# The maximum atomic spin moment and density of states near the Fermi level of point defects in crystals that contain platinum

For 9 point defects in crystals that contain platinum, the table gives the maximum atomic spin moment and density of states near the Fermi level as calculated with PBE in SIESTA 5.4.2. The calculations start from structures relaxed earlier with PBEsol.

\begin{tabular}{lrrrr}
\hline
crystal & crystal structure & defect & max. spin moment of an atom (μB) & DOS within 0.4 eV of the Fermi level (states/eV per atom) \\
\hline
FeCoNiPt & Pmmm & Ag-doped, cell of 32 atoms & 3.0 & 0.7 \\
Fe2Co3Pt3 & P-4m2 & 25\% Cu & 2.9 & 1.0 \\
Ni5Pt2 & R-3m & 20\% Fe & 2.8 & 1.3 \\
FeNiPt & P3m1 & 25\% Cu & 2.8 & 0.9 \\
Fe6PdPt & P4/mmm & 4.17\% Ru & 2.8 & 1.1 \\
Fe2Ni9Pt & P4/mmm & 5.56\% Cu & 2.8 & 1.0 \\
CoNiPt & P3m1 & 11.1\% Cu & 1.8 & 1.1 \\
PtRhRu2 & P3m1 & 25\% Co & 1.6 & 1.2 \\
CoNiPtRu & P4mm & 12.5\% Cu & 1.2 & 1.3 \\
\hline
\end{tabular}

The maximum atomic spin moment and the density of states near the Fermi level tend to move in opposite directions across the table. The tendency does not hold for Ni5Pt2 with 20% Fe and CoNiPt with 11.1% Cu: the maximum atomic spin moment of Ni5Pt2 with 20% Fe is larger (2.8 μB against 1.8 μB), but its density of states near the Fermi level, 1.3 states/eV per atom, is higher than that of CoNiPt with 11.1% Cu, 1.1 states/eV per atom. In the table, the largest maximum atomic spin moment belongs to Ag-doped FeCoNiPt (3.0 μB) and the smallest maximum atomic spin moment to CoNiPtRu with 12.5% Cu (1.2 μB). Among the crystals, 5 contain iron. Their mean maximum atomic spin moment is 2.9 μB, that of the others 1.9 μB.